# Calculated mean nearest-neighbour distance, ionisation energy and band gap of films with (11-20) faces that contain phosphorus

We calculated the mean nearest-neighbour distance, ionisation energy and band gap of 8 films with (11-20) faces that contain phosphorus with PBEsol, using VASP. The results are given in the table.

```
crystal           crystal structure                    film  mean nearest-neighbour distance (Å)  ionisation energy (eV)  band gap (eV)
LiCrPBr(11-20)                 P3m1                   7.0 Å                               2.3427                   4.620           0.17
B3PN2(11-20)                   P3m1                   6.9 Å                               1.5882                   4.882           0.18
In2B2SbP3(11-20)                  –  7 Å, Sb at the surface                               2.1278                   4.757           0.45
InBP2(11-20)                   P3m1                   3.6 Å                               2.0286                   5.294           0.83
GaInP2(11-20)                   R3m                  10.0 Å                               2.3865                   5.237           0.94
Al2GaInP4(11-20)               P3m1                   5.9 Å                               2.3557                   5.663           1.11
Al2AsP(11-20)                  P3m1                  11.9 Å                               2.3687                   5.515           1.53
Ga2InP3(11-20)                 P3m1                   3.9 Å                               2.3234                   5.536           1.77
```

- Where the band gap is larger, the ionisation energy is usually higher too.
- The tendency does not hold for In2B2SbP3(11-20) and B3PN2(11-20). Although the band gap of In2B2SbP3(11-20) is larger (0.45 eV against 0.18 eV), its ionisation energy is lower (4.757 eV against 4.882 eV).
- Crystals that contain gallium (3 of them) have a mean ionisation energy of 5.479 eV, compared with 5.014 eV for the others.